Poisson's ratio, longitudinal speed of sound, mean nearest-neighbour distance and Debye temperature of crystals that contain germanium

The table below lists Poisson's ratio, longitudinal speed of sound, mean nearest-neighbour distance and Debye temperature for 12 crystals that contain germanium, all calculated with LDA in the unnamed code.

| crystal | Poisson's ratio | longitudinal speed of sound (km/s) | mean nearest-neighbour distance (Å) | elastic Debye temperature (K) |
|---|---|---|---|---|
| Si7Ge8Sn (F-43m) | 0.22 | 5.941 | 2.3926 | 420 |
| Si3Ge (P2/m) | 0.23 | 7.311 | 2.3453 | 526 |
| Li8GeO6 (P6_3cm) | 0.23 | 7.644 | 1.8520 | 724 |
| Si2Ge3C (I-4m2) | 0.23 | 6.523 | 2.2145 | 489 |
| Ge2SnPbSe4 (P4/mmm) | 0.24 | 4.127 | 2.8883 | 276 |
| Si7Ge3SnC5 (Cm) | 0.25 | 7.367 | 2.0081 | 584 |
| GeSnSeS3 (C2/m) | 0.25 | 4.286 | 2.4566 | 295 |
| Ge3SnSe2S6 (R-3m) | 0.26 | 4.437 | 2.4379 | 308 |
| GeSn3 (P2/m) | 0.28 | 3.784 | 2.6471 | 221 |
| Ge2SeS3 (R-3m) | 0.29 | 4.559 | 2.4220 | 309 |
| Mg2SiGeAs4 (I-4) | 0.31 | 4.982 | 2.4105 | 305 |
| YNbSiGeO8 (I-4m2) | 0.31 | 8.182 | 1.7525 | 635 |

For YNbSiGeO8 the mean nearest-neighbour distance is 1.7525 Å, the smallest in the set, whereas Ge2SnPbSe4 reaches 2.8883 Å, the largest. In general, a higher longitudinal speed of sound goes with a smaller mean nearest-neighbour distance in this table. Compare Si3Ge with Si2Ge3C: Si3Ge has the higher longitudinal speed of sound, 7.311 km/s against 6.523 km/s, while its mean nearest-neighbour distance of 2.3453 Å is larger than the 2.2145 Å of Si2Ge3C. These results say nothing about whether all the crystals can be made, and some of them exist only on paper.